Table of band gaps for crystals of space group I4mm that contain oxygen

With r2SCAN in GPAW, we calculate the band gaps of 13 crystals of space group I4mm that contain oxygen and list them below. The structures come from an earlier relaxation with PBEsol. The column of mean atomic mass needs no calculation. We read it off the formula.

```json
[
  {"crystal": "WMoO5", "mean atomic mass (u)": 51.40, "band gap (eV)": 0.00},
  {"crystal": "CaCuSnO4", "mean atomic mass (u)": 40.90, "band gap (eV)": 0.00},
  {"crystal": "BaCuSnO4", "mean atomic mass (u)": 54.80, "band gap (eV)": 0.00},
  {"crystal": "ScBiTeO2", "mean atomic mass (u)": 82.71, "band gap (eV)": 0.94},
  {"crystal": "TiWO5", "mean atomic mass (u)": 44.53, "band gap (eV)": 1.08},
  {"crystal": "Ca4AsPO", "mean atomic mass (u)": 40.32, "band gap (eV)": 1.62},
  {"crystal": "TaNbO5", "mean atomic mass (u)": 50.55, "band gap (eV)": 1.75},
  {"crystal": "ScBiSeO2", "mean atomic mass (u)": 72.98, "band gap (eV)": 1.81},
  {"crystal": "HfWO5", "mean atomic mass (u)": 63.19, "band gap (eV)": 1.94},
  {"crystal": "BaSrTi2O6", "mean atomic mass (u)": 41.67, "band gap (eV)": 2.28},
  {"crystal": "TaSbO5", "mean atomic mass (u)": 54.67, "band gap (eV)": 2.48},
  {"crystal": "ZrTiPb2O6", "mean atomic mass (u)": 64.95, "band gap (eV)": 2.58},
  {"crystal": "SrLaGaO4", "mean atomic mass (u)": 51.46, "band gap (eV)": 3.81}
]
```

The band gap does not follow the mean atomic mass in any clear way across these crystals. For TaNbO5 and SrLaGaO4, the mean atomic mass is almost equal at 50.55 u and 51.46 u, whereas the band gap comes to 1.75 eV and 3.81 eV.